The table lists the surface energy and mean nearest-neighbour distance of 20 films that contain nitrogen. We calculate all values with PBE in CP2K.

| crystal | crystal structure | film | surface energy (J/m²) | mean nearest-neighbour distance (Å) |
|---|---|---|---|---|
| TaNbN2(010) | Imm2 | 4.3 Å | 3.3 | 2.08 |
| Nb2N(11-20) | P-31m | 7.8 Å | 2.9 | 2.12 |
| HfN(110) | rock salt | 6.4 Å | 2.8 | 2.18 |
| Ti2N(001) | rutile | 7.5 Å | 2.7 | 2.01 |
| Si3N4(0001) | P6_3/m | 7.3 Å | 2.7 | 1.69 |
| ZrN(110) | rock salt | 6.4 Å | 2.7 | 2.19 |
| ZrTiNb2N4(010) | C2/m | 4.7 Å | 2.5 | 2.06 |
| TiMoN2(11-20) | P-3m1 | 9.9 Å | 2.4 | 2.09 |
| TaNbN(100) | P4/nmm | 7.8 Å | 2.4 | 2.13 |
| Si2GeN4(010) | P2_1/m | 5.9 Å | 2.3 | 1.70 |
| AlN(10-10) | wurtzite | 8.1 Å | 2.1 | 1.83 |
| BN(11-20) | wurtzite | 5.1 Å | 2.1 | 1.47 |
| TiWN2(10-10) | P-3m1 | 4.9 Å | 1.9 | 2.05 |
| GaN(10-10) | wurtzite | 8.4 Å | 1.5 | 1.90 |
| Ti2CN(110) | P4/mmm | 8.5 Å | 1.4 | 2.08 |
| HfTiN2(110) | P4/mmm | 6.5 Å | 1.4 | 2.14 |
| ZrTiN2(110) | P4/mmm | 6.7 Å | 1.2 | 2.16 |
| ScN(001) | rock salt | 8.9 Å | 1.2 | 2.19 |
| ScInN2(110) | P4/mmm | 6.8 Å | 0.9 | 2.25 |
| NbNO(100) | I4_1md | 5.9 Å | 0.7 | 1.94 |

In this set, the mean nearest-neighbour distance does not follow the surface energy in any evident way.